## Calculated minimum direct gaps for crystals of three elements

Below are calculated minimum direct gaps for 11 crystals of three elements. Method: PBE0, program: Quantum ESPRESSO. Structures: relaxed earlier with PBEsol, then used as they were. No calculation is behind the mean atomic mass. It is read off the formula.

```
crystal                    minimum direct gap (eV)  mean atomic mass (u)
LiCdF3 (cubic perovskite)                    7.228                  35.3
KScO2 (R-3m)                                 6.659                  29.0
SrHfO3 (I4/mcm)                              6.637                  62.8
BaZrO3 (cubic perovskite)                    5.695                  55.3
RbK5I6 (C2/m)                                5.671                  86.9
LiNbO3 (Amm2)                                5.512                  29.6
YAgO2 (P6_3/mmc)                             5.126                  57.2
NaNbO3 (Amm2)                                5.114                  32.8
TiSiC2 (P6_3mc)                              2.705                  25.0
Cu3AgO2 (R-3m)                               2.607                  55.1
RbNbS3 (Amm2)                                2.424                  54.9
```

Of all the crystals here, RbNbS3 has the smallest minimum direct gap, 2.424 eV, and LiCdF3 the largest, 7.228 eV. Within this table, knowing the minimum direct gap doesn't help much in guessing the mean atomic mass. A similar minimum direct gap doesn't mean a similar mean atomic mass. KScO2 has 6.659 eV and SrHfO3 has 6.637 eV, but their mean atomic mass comes out at 29.0 u and 62.8 u.